Table of crystals that contain zinc with their band gap and density

Here we compare 9 crystals that contain zinc by their band gap and density. All values come from calculations with PBEsol in the unnamed plane-wave code.

| crystal | structure | band gap (eV) | density (g/cm³) |
|---|---|---|---|
| ZnCu2O4 | I4_1/amd | 0.33 | 5.57 |
| Mg2Zn3S5 | R3m | 2.28 | 3.28 |
| ScZnAu6 | Cm | 0.00 | 15.82 |
| ZnAu3 | Cmmm | 0.00 | 16.64 |
| Zn3FeNi3Ge | P4mm | 0.00 | 8.62 |
| Zn2TeSe | Cm | 1.00 | 5.60 |
| ZnAu2SnS4 | I-42m | 0.00 | 6.64 |
| ZnGeO3 | R3c | 1.66 | 6.47 |
| Zn2Si2As3P | C2 | 1.03 | 4.46 |

Of all entries, ZnAu3 has the highest density, at 16.64 g/cm³, and Mg2Zn3S5 the lowest density, at 3.28 g/cm³. When we move to crystals whose density is higher, the band gap mostly becomes smaller. The tendency does not hold for ZnGeO3 and ZnCu2O4. Although ZnGeO3 has a higher density (6.47 g/cm³ against 5.57 g/cm³), its band gap is larger than that of ZnCu2O4 (1.66 eV against 0.33 eV).

Band gaps calculated with PBEsol are usually smaller than measured ones.